# Results for point defects in crystals that contain cobalt: maximum atomic spin moment, substitution energy and distance to the site's neighbours

We report the maximum atomic spin moment, substitution energy and distance to the site's neighbours of 12 point defects in crystals that contain cobalt. All values were computed with PBE in VASP 6.6.1.

| crystal | crystal structure | defect | max. spin moment of an atom (μB) | substitution energy (eV) | mean distance to neighbours (Å) |
|---|---|---|---|---|---|
| CoSi2 | fluorite | Mn-doped, cell of 24 atoms | 1.299 | 1.3 | 2.3540 |
| TaCo2 | cubic Laves | Fe-doped, cell of 24 atoms | 1.660 | 0.0 | 2.3618 |
| SrCo2As2 | I4/mmm | Ni-doped, cell of 25 atoms | 0.671 | -0.1 | 2.3696 |
| CoMoGe | P-62m | Si-doped, cell of 27 atoms | 0.843 | -0.9 | 2.4945 |
| CoSi | CsCl type | Ir-doped, cell of 32 atoms | 0.667 | 0.5 | 2.5075 |
| Al2CoRh | P4/mmm | Cu-doped, cell of 32 atoms | 0.191 | 1.9 | 2.5294 |
| MnCoSb | half-Heusler | Ni-doped, cell of 24 atoms | 3.321 | -0.3 | 2.5388 |
| Co3W | P6_3/mmc | Mo-doped, cell of 24 atoms | 0.381 | 0.1 | 2.5473 |
| FeCoNi | I4mm | Ga-doped, cell of 27 atoms | 2.598 | -0.6 | 2.5522 |
| Co | fcc | Pt-doped, cell of 27 atoms | 1.703 | -0.1 | 2.5531 |
| CoTe2 | Pnnm | Zn-doped, cell of 24 atoms | 0.002 | 0.6 | 2.7646 |
| TiNbCo4 | F-43m | Ta-doped, cell of 24 atoms | 0.449 | -0.2 | 2.7993 |

The distance to the site's neighbours and the maximum atomic spin moment show no clear relation in this table. Cu-doped Al2CoRh and Ni-doped MnCoSb have nearly the same distance to the site's neighbours, at 2.5294 Å and 2.5388 Å. Their maximum atomic spin moments differ clearly, at 0.191 μB and 3.321 μB. The distance to the site's neighbours reaches its maximum of 2.7993 Å for Ta-doped TiNbCo4. Its minimum, 2.3540 Å, belongs to Mn-doped CoSi2.

The defects are neutral. Their energies refer to atoms exchanged with the pure elements.